Table of work function and surface energy for films with (10-10) faces

Calculated work function and surface energy are given here for 7 films with (10-10) faces. The method is PBEsol, and the program is ABINIT.

```
crystal        crystal structure    film  work function (eV)  surface energy (J/m²)
V2C(10-10)             CdI2 type   7.5 Å                3.34                    3.6
Sc2Al(10-10)            P6_3/mmc   8.4 Å                3.68                    1.6
Al(10-10)                    hcp   9.8 Å                4.17                    1.0
Ag(10-10)                    hcp  14.9 Å                4.50                    1.0
LiAgF2(10-10)               R-3m   3.4 Å                4.92                    0.8
GaAgO2(10-10)               R-3m   3.5 Å                5.87                    1.7
SiC(10-10)             NiAs type  12.4 Å                6.00                    3.3
```

In this table the surface energy and the work function show no clear relation. Of the crystals in the table, SiC(10-10) has the largest work function, at 6.00 eV. The smallest work function belongs to V2C(10-10), at 3.34 eV.